### Debye temperature and lattice parameter a for crystals with the Heusler structure

This memo covers 18 crystals with the Heusler structure. Their Debye temperature and lattice parameter a were calculated with MACE 0.3.16 using MACE-MPA-0, and the results are tabulated below.

| crystal | elastic Debye temperature (K) | a (Å) |
|---|---|---|
| TiFeCo2 | 379.53 | 5.8136 |
| LiCo2Sn | 366.48 | 5.9601 |
| MnCo2Pb | 326.62 | 6.1441 |
| CsNa2Sb | 121.52 | 8.0806 |
| TiAl2Ni | 484.30 | 6.0397 |
| YZn2Cu | 180.16 | 6.5622 |
| InNi2Sn | 175.42 | 6.3295 |
| MnCo2Si | 554.25 | 5.6058 |
| MnRu2Sn | 410.09 | 6.2503 |
| NbAlFe2 | 585.85 | 5.9254 |
| LiCrRu2 | 402.64 | 5.8169 |
| CoRu2Sn | 358.76 | 6.1606 |
| V2CrFe | 542.60 | 5.7850 |
| VRuGe2 | 207.04 | 6.1005 |
| LiMg2Ga | 309.51 | 6.6643 |
| VMn2Tl | 302.72 | 6.2503 |
| FeCo2Si | 496.70 | 5.6152 |
| Ac2ZnSn | 127.55 | 8.0469 |

Crystals whose lattice parameter a is larger mostly show a lower Debye temperature. This does not hold for every pair. MnRu2Sn has the larger lattice parameter a (6.2503 Å against 6.1005 Å for VRuGe2), yet its Debye temperature is higher: 410.09 K against 207.04 K. Another exception concerns TiAl2Ni and TiFeCo2. Although TiAl2Ni has the larger lattice parameter a of the two, 6.0397 Å as opposed to 5.8136 Å, its Debye temperature of 484.30 K is higher than the 379.53 K found for TiFeCo2. The highest Debye temperature belongs to NbAlFe2 (585.85 K) and the lowest to CsNa2Sb (121.52 K). Averaged over the 4 crystals that contain iron, the Debye temperature is 501.17 K. For the others the mean is 309.08 K.